Crystals of space group R3 that contain oxygen: lattice parameter a, elastic constant C33 and density

The table lists the lattice parameter a, elastic constant C33 and density of 8 crystals of space group R3 that contain oxygen, calculated with SevenNet-l3i5 in SevenNet 0.13.0.

```
crystal     a (Å)  C33 (GPa)  density (g/cm³)
Li2Nb2S3O3   5.72      126.0              3.7
ScIn3O6      5.52      205.7              6.2
CaZnSn2O6    5.48      128.9              5.6
LuAlGa2O6    5.16      261.6              7.0
ScGa3O6      5.14      272.4              5.5
AlFe3O6      5.05      252.4              4.8
CoNi2SO6     5.00      206.9              5.2
ScAl3O6      4.95      345.7              3.9
```

A larger lattice parameter a mostly goes with a lower elastic constant C33. LuAlGa2O6 has a larger lattice parameter a than CoNi2SO6, 5.16 Å against 5.00 Å, but a higher elastic constant C33, 261.6 GPa against 206.9 GPa. This runs against the trend.